Here are 9 films with (100) faces. The band gap, ionisation energy and electron affinity in each row come from rev-vdW-DF2 calculations run in CP2K 2026.2. Before these calculations, the structures had been relaxed with PBE.

\begin{tabular}{lrrrrr}
\hline
crystal & crystal structure & film & band gap (eV) & ionisation energy (eV) & electron affinity (eV) \\
\hline
BaClF(100) & P4/nmm & 11.1 Å & 4.718 & 6.3 & 1.6 \\
Al2O3(100) & C2/m & 5.8 Å & 4.229 & 7.1 & 2.9 \\
Si2Ge3Sn(100) & Pmn2\_1 & 6.2 Å, H-capped & 1.444 & 4.9 & 3.5 \\
TlBiSeS(100) & C2/m & 15.1 Å & 0.797 & 4.4 & 3.6 \\
YSc4N5(100) & C2/m & 14.1 Å & 0.288 & 4.1 & 3.8 \\
Al2In3Sb3As2(100) & Imm2 & 4.4 Å & 0.984 & 4.9 & 3.9 \\
Al2InP3(100) & Cmc2\_1 & 17.9 Å & 1.700 & 5.7 & 4.0 \\
Sr2ZrSnO6(100) & P4/mbm & 8.7 Å & 2.016 & 6.2 & 4.1 \\
Si2Ge2SnC(100) & Imm2 & 3.8 Å & 0.854 & 5.1 & 4.2 \\
\hline
\end{tabular}

The band gap ranges from 0.288 eV for YSc4N5(100) up to 4.718 eV for BaClF(100). Crystals with a higher ionisation energy mostly have a larger band gap too.

Compare Si2Ge2SnC(100) and Si2Ge3Sn(100). The ionisation energy of Si2Ge2SnC(100) is higher, 5.1 eV against 4.9 eV, but its band gap is smaller: 0.854 eV against 1.444 eV. Same ionisation energy within a small margin, 6.3 eV for BaClF(100) and 6.2 eV for Sr2ZrSnO6(100), but a clear gap in band gap: 4.718 eV and 2.016 eV.